## Overview of the calculated band gap, ionisation energy and electron affinity of films that contain oxygen

The table reports band gap, ionisation energy and electron affinity for 10 films that contain oxygen. These values were not measured but calculated, with PBE0@PBE in GPAW. The geometries used here had been obtained beforehand by relaxation with PBE.

\begin{tabular}{lrrrrr}
\hline
crystal & crystal structure & film & band gap (eV) & ionisation energy (eV) & electron affinity (eV) \\
\hline
La2SO2(11-20) & P-3m1 & 8.1 Å & 4.5 & 5.3 & 0.8 \\
Cs2O(11-20) & R-3m & 6.4 Å & 2.6 & 3.7 & 1.1 \\
LaLuO3(11-20) & P3m1 & 5.6 Å & 4.9 & 5.8 & 1.0 \\
SiO2(0001) & – & 9 Å, O at the surface & 6.3 & 10.2 & 3.9 \\
LaYO3(010) & P2\_1/m & 3.8 Å & 5.3 & 6.2 & 0.9 \\
MgZnO2(11-20) & P3m1 & 9.9 Å & 4.5 & 7.7 & 3.2 \\
HfO2(100) & Pca2\_1 & 5.3 Å & 6.6 & 8.9 & 2.3 \\
YNbO4(001) & P2/c & 8.0 Å & 6.3 & 8.8 & 2.5 \\
CdSn2O3(100) & C2/m & 9.1 Å & 3.0 & 5.4 & 2.4 \\
Al2O3(110) & C2/m & 8.6 Å & 5.7 & 8.2 & 2.5 \\
\hline
\end{tabular}

In most cases, the ionisation energy is higher where the band gap is larger. The tendency does not hold for LaLuO3(11-20) and MgZnO2(11-20). With a band gap of 4.9 eV, LaLuO3(11-20) exceeds MgZnO2(11-20) (4.5 eV), but its ionisation energy, 5.8 eV, is lower than that of MgZnO2(11-20), 7.7 eV. When the table is divided into the 3 crystals that contain lanthanum and the others, mean ionisation energies of 5.8 eV and 7.6 eV are found, respectively.